Point defects in crystals that contain vanadium compared by change in volume per atom and density of states near the Fermi level

Below are 10 point defects in crystals that contain vanadium with their change in volume per atom and density of states near the Fermi level, all calculated with PBEsol using Quantum ESPRESSO.

```
crystal	crystal structure	defect	change in volume (%)	DOS within 0.4 eV of the Fermi level (states/eV per atom)
Hf3VN4	R-3m	16.7% Zr	0.4	0.455
Ta2V2CrN5	P3m1	20% C	1.2	0.414
TiVO4	P-42_1m	Bi-doped, cell of 24 atoms	7.5	0.301
TaVWN3	P-6	25% Nb	0.0	0.555
Zr3VC4	Pm-3m	Mo-doped, cell of 32 atoms	0.3	0.378
Ti2NbVN4	Pmmm	6.25% H	-0.5	0.545
Zr2V3Fe	R-3m	25% Sc	-0.5	1.066
V2SiC	R-3m	14.3% N	-0.1	0.891
HfVSi	P4/nmm	12.5% Zr	0.3	0.478
V2N	P-31m	O-doped, cell of 27 atoms	0.2	0.629
```

As a tendency, the density of states near the Fermi level is lower where the change in volume per atom is larger. The tendency does not hold for O-doped V2N against Ti2NbVN4 with 6.25% H. With a change in volume per atom of 0.2 % against -0.5 %, O-doped V2N still has a density of states near the Fermi level of 0.629 states/eV per atom, which is higher than the 0.545 states/eV per atom of Ti2NbVN4 with 6.25% H. The highest density of states near the Fermi level belongs to Zr2V3Fe with 25% Sc, at 1.066 states/eV per atom, and the lowest density of states near the Fermi level to Bi-doped TiVO4, at 0.301 states/eV per atom.